We calculated the formation energy and minimum direct gap of 15 crystals that contain barium with PBE in ABINIT and give the results in the table. The column for mean atomic mass is taken from the formula alone.

| crystal | structure | formation energy (eV/atom) | minimum direct gap (eV) | mean atomic mass (u) |
|---|---|---|---|---|
| BaLiP | P-6m2 | -0.92 | 0.744 | 58 |
| Ba2HfS4 | I4/mmm | -1.96 | 1.027 | 83 |
| BaCuOF | P4/nmm | -1.96 | 0.407 | 59 |
| Ba2In2O5 | Ima2 | -2.01 | 0.930 | 65 |
| Ba2SrSn3O9 | P-3m1 | -2.13 | 0.668 | 57 |
| Ba2Ti2N3F3 | P-4m2 | -2.22 | 1.402 | 47 |
| Ba2Hf2N3F3 | P-4m2 | -2.31 | 2.247 | 73 |
| Ba3Ti2PbO9 | Amm2 | -2.56 | 1.654 | 57 |
| BaTi2PbO6 | Fm-3m | -2.67 | 1.868 | 54 |
| Ba3Ti2SnO9 | Amm2 | -2.75 | 2.486 | 51 |
| BaZr2PbO6 | Amm2 | -2.85 | 3.813 | 62 |
| Ba2ZrO4 | I4/mmm | -3.06 | 3.235 | 61 |
| Ba2SrTi3O9 | P4mm | -3.11 | 2.434 | 43 |
| Ba2HfO4 | I4/mmm | -3.12 | 3.711 | 74 |
| Ba2SrHf3O9 | P-3m1 | -3.32 | 3.904 | 69 |

As a tendency, the crystals with the higher formation energies are those with the smaller minimum direct gaps, with some exceptions. One case against the tendency: Ba2HfS4 has a formation energy of -1.96 eV/atom and Ba2SrSn3O9 one of -2.13 eV/atom, but the minimum direct gap of Ba2HfS4 (1.027 eV) is larger than that of Ba2SrSn3O9 (0.668 eV).